This table covers 11 crystals of space group P-6m2 that contain selenium. Their mean nearest-neighbour distance and formation energy were calculated with rev-vdW-DF2 using Quantum ESPRESSO.

```
crystal     mean nearest-neighbour distance (Å)  formation energy (eV/atom)
NbMoSe2S2                                2.5074                       −0.95
W2SeS3                                   2.4389                       −0.87
Al2SeS                                   2.3962                       −0.87
NbWSe4                                   2.5744                       −0.73
NbMo3Se8                                 2.5499                       −0.72
Al2TeSe                                  2.5646                       −0.54
HfW3Te2Se6                               2.6141                       −0.53
W3SnTe2Se6                               2.6445                       −0.23
ZnSnTeSe                                 2.6648                       −0.20
CdSiSe2                                  2.5263                       −0.10
Sn2Te3Se                                 3.0098                       −0.07
```

Of the crystals listed, Sn2Te3Se has the largest mean nearest-neighbour distance, 3.0098 Å, and Al2SeS the smallest, 2.3962 Å. Crystals with a larger mean nearest-neighbour distance tend to have a higher formation energy as well.

Against the trend, NbWSe4 combines a larger mean nearest-neighbour distance than CdSiSe2 (2.5744 Å versus 2.5263 Å) with a lower formation energy (−0.73 eV/atom versus −0.10 eV/atom). Close in mean nearest-neighbour distance at 2.5074 Å and 2.5263 Å, NbMoSe2S2 and CdSiSe2 stand well apart in formation energy, at −0.95 eV/atom and −0.10 eV/atom.